Calculations with PBE in CP2K 2026.2 gave the degree of spin polarisation near the Fermi level and formation energy of the 8 crystals that contain zinc listed here. Calculations of this kind did not show whether all of these crystals can be made, and some of them exist only on paper.

| crystal | structure | degree of spin polarisation (%) | formation energy (eV/atom) |
|---|---|---|---|
| Mn3ZnTe4 | P-3m1 | 5 | -0.18 |
| Li2MnZnO4 | P-6m2 | 100 | -1.66 |
| La2ZnMoO6 | R-3 | 100 | -2.47 |
| ZnCo3C | Pm-3m | 56 | 0.00 |
| Zn2RhRu | Heusler | 49 | -0.06 |
| Ba2ZnOsO6 | Fm-3m | 97 | -1.93 |
| Mn2ZnCdO4 | P4/mmm | 84 | -1.24 |
| ZnCuSn2O6 | R3 | 100 | -1.15 |

A higher formation energy mostly went together with a lower degree of spin polarisation near the Fermi level. Compared with Mn3ZnTe4, ZnCo3C had a higher formation energy, 0.00 eV/atom against -0.18 eV/atom, but a higher degree of spin polarisation near the Fermi level, 56 % against 5 %, contrary to the tendency.